# Crystals of four elements: formation energy, density, effective hole mass and minimum direct gap

Calculations with VASP at the PBE+D3(BJ) level have now been completed for 7 crystals of four elements, and the table gives their formation energy, density, effective hole mass and minimum direct gap.

\begin{tabular}{lrrrrr}
\hline
crystal & structure & formation energy (eV/atom) & density (g/cm³) & hole mass (mₑ) & minimum direct gap (eV) \\
\hline
V2MoSiO10 & P-4 & -2.22 & 3.653 & 3.094 & 1.7 \\
ZrHf3Se4S4 & P3m1 & -1.51 & 6.463 & 0.291 & 0.6 \\
YVBr2N2 & R3m & -1.24 & 5.054 & 1.835 & 1.2 \\
Al2Ga5InS8 & P3m1 & -0.75 & 3.661 & 0.568 & 1.5 \\
HfSn4Se2S8 & P3m1 & -0.72 & 5.148 & 0.552 & 1.1 \\
Mo4TeSe6S & Pm & -0.66 & 7.044 & 1.068 & 1.0 \\
Ga6Te2Se3S & Cm & -0.48 & 5.001 & 0.239 & 0.6 \\
\hline
\end{tabular}

In general, the minimum direct gap is smaller where the density is higher, with some exceptions. Against this trend, HfSn4Se2S8 has a higher density than Ga6Te2Se3S (5.148 g/cm³ and 5.001 g/cm³), but its minimum direct gap of 1.1 eV is larger than the 0.6 eV of Ga6Te2Se3S.

The highest density in the table belongs to Mo4TeSe6S, at 7.044 g/cm³, and the lowest to V2MoSiO10, at 3.653 g/cm³. Of the crystals listed, 4 contain selenium. Their mean density is 5.914 g/cm³, while the remaining ones average 4.123 g/cm³. Close in density, at 5.054 g/cm³ and 5.001 g/cm³, YVBr2N2 and Ga6Te2Se3S still lie well apart in minimum direct gap, with 1.2 eV and 0.6 eV.